Below are 13 crystals of space group P-4m2 that contain phosphorus. For each, band gap and mean nearest-neighbour distance were calculated with PBE, using SIESTA 5.4.2.

| crystal | band gap (eV) | mean nearest-neighbour distance (Å) |
|---|---|---|
| B2PN | 0.522 | 1.7452 |
| Ga2PN | 0.000 | 2.1381 |
| GaBP2 | 0.355 | 2.1611 |
| In2PN | 0.000 | 2.3446 |
| Mn3IrP | 0.000 | 2.3451 |
| GaAlP2 | 1.632 | 2.3948 |
| Al2AsP | 1.264 | 2.4267 |
| GaInP2 | 0.847 | 2.4781 |
| Al2SbP | 0.646 | 2.5066 |
| Li2ZnCdP2 | 0.985 | 2.5556 |
| In2AsP | 0.000 | 2.6325 |
| RbInPbP2 | 0.000 | 2.9626 |
| RbSrInP2 | 0.388 | 2.9893 |

For the 3 crystals that contain aluminium, the band gap averages 1.181 eV. For the remaining crystals it averages 0.310 eV. No clear link between the band gap and the mean nearest-neighbour distance appears here.